Crystals that contain lead: effective hole mass and effective electron mass

VASP 6.6.1 calculations with r2SCAN give the effective hole mass and effective electron mass listed here for 14 crystals that contain lead. Atomic positions and cells were first relaxed with PBEsol. The atomic mass column is taken from the chemical formula alone. These calculations do not show whether all of these crystals can be made. Some exist only on paper.

| crystal | structure | hole mass (mₑ) | mean atomic mass (u) | electron mass (mₑ) |
|---|---|---|---|---|
| CsRbPb2Br6 | P4/mmm | 0.2 | 111 | 0.22 |
| CdPbSe2 | R-3m | 0.5 | 119 | 0.20 |
| Ge3Pb5O8 | Imm2 | 1.8 | 86 | 0.36 |
| MgPbF4 | P4/mmm | 1.9 | 51 | 0.89 |
| Na2ZnPbO4 | C222_1 | 1.2 | 48 | 0.34 |
| HfTiPb2O6 | R3m | 0.7 | 74 | 1.29 |
| CsPbBrCl2 | P4/mmm | 0.2 | 98 | 0.22 |
| TaPb2SbO6 | Amm2 | 0.5 | 81 | 0.63 |
| HfSnPb2O6 | P4mm | 0.9 | 81 | 0.35 |
| NbPb2SbO6 | Amm2 | 0.4 | 73 | 0.64 |
| Pb5Te4S | I4/mmm | 0.1 | 158 | 0.22 |
| Sc2SnPbO6 | R32 | 3.2 | 51 | 1.50 |
| Pb3Te2S | I4/mmm | 0.1 | 151 | 0.19 |
| HfTi2Pb3O9 | P4/mmm | 0.4 | 69 | 0.77 |

Where the effective hole mass is larger, the mean atomic mass is usually lower. Ge3Pb5O8 does not fit this trend. Its effective hole mass is larger than that of HfTi2Pb3O9 (1.8 mₑ against 0.4 mₑ), yet its mean atomic mass is higher (86 u against 69 u). The tendency also fails for HfSnPb2O6 and NbPb2SbO6. With 0.9 mₑ against 0.4 mₑ, HfSnPb2O6 has the larger effective hole mass, while its mean atomic mass is higher: 81 u against 73 u.